Using VASP at the PBEsol level, the density of states near the Fermi level, volume per atom, formation energy and density were obtained for 6 crystals that contain phosphorus. They are listed below.

| crystal | structure | DOS within 0.2 eV of the Fermi level (states/eV per atom) | volume per atom (Å³) | formation energy (eV/atom) | density (g/cm³) |
|---|---|---|---|---|---|
| AlB4AsP4 | Imm2 | 0.129 | 13.41 | −0.25 | 3.33 |
| Ta2NbP3 | P-6 | 0.396 | 17.55 | −0.42 | 8.64 |
| SrPd2BiP | I4mm | 0.427 | 21.27 | −0.68 | 8.44 |
| MnP4 | I4/mmm | 0.506 | 14.25 | 0.10 | 4.17 |
| MnRuP2 | P2_1/m | 0.573 | 12.03 | −0.70 | 7.52 |
| CsSc2P2 | I4/mmm | 0.650 | 29.48 | −0.98 | 3.21 |

The formation energy ranges from −0.98 eV/atom for CsSc2P2 to 0.10 eV/atom for MnP4. Crystals with a higher density of states near the Fermi level mostly have a lower formation energy. Compare MnP4 with Ta2NbP3: the density of states near the Fermi level is 0.506 states/eV per atom and 0.396 states/eV per atom respectively, so MnP4 has the higher density of states near the Fermi level, yet its formation energy is higher (0.10 eV/atom against −0.42 eV/atom).